This entry lists 10 point defects in crystals that contain fluorine together with their maximum gap near the Fermi level and change in volume per atom, which I obtained from PBEsol calculations in Quantum ESPRESSO.

| crystal | crystal structure | defect | max. gap near the Fermi level (eV) | change in volume (%) |
|---|---|---|---|---|
| MgF2 | P3_121 | 16.7% O | 3.95 | 3.360 |
| BeF2 | P6_222 | Ga-doped, cell of 27 atoms | 4.13 | 2.790 |
| Rb2Zr3OF12 | R-3m | Cs-doped, cell of 36 atoms | 5.66 | 1.751 |
| CsCdF3 | cubic perovskite | In-doped, cell of 40 atoms | 2.83 | 0.877 |
| K9Te3H2F | P-3m1 | Sb-doped, cell of 30 atoms | 2.33 | 0.672 |
| SrZnNF | P4/nmm | 12.5% La | 1.34 | 0.544 |
| BaIF | P4/nmm | 25% O | 3.85 | 0.044 |
| CrF3 | R-3c | Ni-doped, cell of 32 atoms | 0.86 | −0.143 |
| Rb2SiF6 | Fm-3m | H-doped, cell of 36 atoms | 6.02 | −0.225 |
| InF3 | R-3c | Mg-doped, −1.5% biaxial strain in the (0001) plane, cell of 32 atoms | 4.29 | −0.361 |

In this set the change in volume per atom is smallest for Mg-doped InF3 (−0.361 %) and largest for MgF2 with 16.7% O (3.360 %). Knowing the change in volume per atom of a crystal in this table tells me little about its maximum gap near the Fermi level.